This exercise uses calculated data for 8 crystals that contain cobalt. The table gives net spin moment per atom and degree of spin polarisation near the Fermi level, obtained with WC in GPAW 26.7.0. The geometries used here come from an earlier relaxation with PBEsol. The mean atomic mass is not a calculated result. It follows directly from the chemical formula.

| crystal | structure | net moment per atom (μB) | mean atomic mass (u) | degree of spin polarisation (%) |
|---|---|---|---|---|
| CoAgMo6 | Pm-3 | 0.11 | 93 | 18.85 |
| HfFeCoNi | Pmm2 | 0.90 | 88 | 65.32 |
| Fe5Co2NiPt2 | P4/mmm | 1.80 | 85 | 50.85 |
| Co2CuAg3 | P2/m | 0.56 | 84 | 66.40 |
| Fe5Co3NiPt | P4mm | 1.94 | 71 | 58.74 |
| FeCo2Pd | P4/mmm | 1.60 | 70 | 63.55 |
| Co3Cu5 | Im-3m | 0.49 | 62 | 67.97 |
| Al5Co3 | Im-3m | 0.02 | 39 | 2.82 |

Sorting by the net spin moment per atom does not put the degree of spin polarisation near the Fermi level in any clear order. The two quantities appear unrelated here. For Co3Cu5 the degree of spin polarisation near the Fermi level is 67.97 %, the highest value in the table. For Al5Co3 it is 2.82 %, the lowest value.